### Calculated maximum shift of a host atom and outward shift of the neighbours of germanium vacancies in crystals that contain germanium

The following table contains the maximum shift of a host atom and outward shift of the neighbours of 12 germanium vacancies in crystals that contain germanium. All values are calculated, using PBE in Quantum ESPRESSO.

| crystal | crystal structure | defect | max. shift of a host atom (Å) | mean outward shift of neighbours (Å) |
|---|---|---|---|---|
| SiGe2 | P3m1 | Ge vacancy (next to 1 Ge and 3 Si), cell of 23 atoms | 2.569 | -0.647 |
| Si3Ge5Sn2 | Cm | Ge vacancy (site 4 of 5), cell of 29 atoms | 2.300 | -0.657 |
| Si3Ge4Sn | R3m | Ge vacancy (site 6 of 8), cell of 47 atoms | 2.178 | -0.630 |
| GeSe2 | I-42d | Ge vacancy, cell of 23 atoms | 0.909 | -0.655 |
| Si2GeSn3 | P3m1 | Ge vacancy, cell of 23 atoms | 0.774 | -0.446 |
| Si6Ge9Sn | P3m1 | Ge vacancy (site 8 of 9), cell of 47 atoms | 0.669 | -0.423 |
| PbGeO3 | R3c | Ge vacancy, cell of 29 atoms | 0.654 | 0.220 |
| Si7Ge2Sn | R3m | Ge vacancy (next to 4 Si), cell of 29 atoms | 0.630 | -0.315 |
| Si5Ge2 | R3m | Ge vacancy (site 3 of 4), cell of 41 atoms | 0.392 | -0.335 |
| Si3Ge3N8 | Pm | Ge vacancy (site 3 of 3), cell of 27 atoms | 0.175 | 0.075 |
| RuGe | CsCl type | Ge vacancy, cell of 31 atoms | 0.121 | 0.061 |
| Mg4SiGe | P4/mmm | Ge vacancy, cell of 23 atoms | 0.048 | -0.048 |

The largest maximum shift of a host atom in the table belongs to the Ge vacancy in SiGe2, at 2.569 Å. The smallest belongs to the Ge vacancy in Mg4SiGe, at 0.048 Å. A larger maximum shift of a host atom generally goes together with a smaller outward shift of the neighbours in this table. Comparing the Ge vacancy in PbGeO3 with the Ge vacancy in Mg4SiGe gives a counterexample. The maximum shift of a host atom is larger for the Ge vacancy in PbGeO3 (0.654 Å against 0.048 Å), while the outward shift of the neighbours is larger (0.220 Å against -0.048 Å).